**Crystals that contain molybdenum compared by minimum optical phonon frequency, maximum zone-centre phonon frequency without LO shift and volume per atom**

This entry covers 8 crystals that contain molybdenum. Their minimum optical phonon frequency, maximum zone-centre phonon frequency without LO shift and volume per atom were calculated with PBEsol, using CP2K.

```
crystal	structure	min. optical phonon at Γ (cm⁻¹)	max. phonon at Γ, no LO shift (cm⁻¹)	volume per atom (Å³)
HfTa2NbMo4	P4/mmm	101.0	239.9	16.61
NbMo	Cmmm	194.9	249.2	16.45
AlMo	Cmmm	77.5	365.2	15.02
HfNbCr2Mo4	P4/mmm	118.5	282.1	15.00
WMoO6	Cmm2	73.1	1022.5	13.91
WMoO6	P4/n	-167.3	1035.6	13.33
MoSiC2	P3m1	155.3	776.6	11.54
TiMoN2	Pmm2	258.7	628.1	9.70
```

The volume per atom is largest for HfTa2NbMo4, with 16.61 Å³. It is smallest for TiMoN2, with 9.70 Å³. A higher maximum zone-centre phonon frequency without LO shift usually goes with a smaller volume per atom here. This is a tendency, not a strict rule.

WMoO6 (Cmm2) has a higher maximum zone-centre phonon frequency without LO shift than TiMoN2, at 1022.5 cm⁻¹ against 628.1 cm⁻¹. Yet its volume per atom is larger, at 13.91 Å³ against 9.70 Å³. Split the table into the 3 crystals that contain niobium and the rest. The mean volume per atom is 16.02 Å³ for the first group and 12.70 Å³ for the second. Imaginary phonon frequencies are given here as negative numbers. A frequency of this kind means that the structure is unstable in this form.